CP2K calculations with LDA gave the mean nearest-neighbour distance, density of states near the Fermi level and formation energy of the 14 crystals that contain germanium tabulated below.

```
crystal            mean nearest-neighbour distance (Å)  DOS within 0.2 eV of the Fermi level (states/eV per atom)  formation energy (eV/atom)
Si3GeSn (R3m)                                    2.388                                                       0.06                        0.10
Ge5C3 (Pmm2)                                     2.022                                                       0.08                        0.53
ZnSi2GeN4 (I-4)                                  1.842                                                       0.09                       -0.75
HgGeF6 (P4/mmm)                                  1.909                                                       0.10                       -1.90
Si5Ge2C3 (Imm2)                                  1.983                                                       0.13                        0.13
Si4Ge2PbC3 (P3m1)                                2.084                                                       0.17                        0.09
Si5GeC2 (Cm)                                     1.900                                                       0.22                        0.45
MgGeAs2 (P3m1)                                   2.425                                                       0.27                       -0.11
ZnGeN2 (P-6m2)                                   1.849                                                       0.31                        0.41
MoGe (WC type)                                   2.536                                                       0.36                       -0.08
ScGaGe2Te5 (R3m)                                 2.785                                                       0.40                       -0.42
Ti2SiGe (Pmma)                                   2.553                                                       0.47                       -0.44
Ge2Sn (I4/mmm)                                   2.874                                                       0.50                        0.28
TiVGe2 (P4/mmm)                                  2.491                                                       0.80                       -0.24
```

TiVGe2 has the highest density of states near the Fermi level in the table (0.80 states/eV per atom), Si3GeSn the lowest density of states near the Fermi level (0.06 states/eV per atom). As a rule, the density of states near the Fermi level is higher where the mean nearest-neighbour distance is larger. Against this, Si3GeSn has a larger mean nearest-neighbour distance than ZnGeN2 (2.388 Å against 1.849 Å) but a lower density of states near the Fermi level (0.06 states/eV per atom against 0.31 states/eV per atom). The density of states near the Fermi level averages 0.15 states/eV per atom among the 4 crystals that contain carbon and 0.34 states/eV per atom among the others.

These calculations say nothing about whether every crystal listed can be made. Some of them exist only on paper.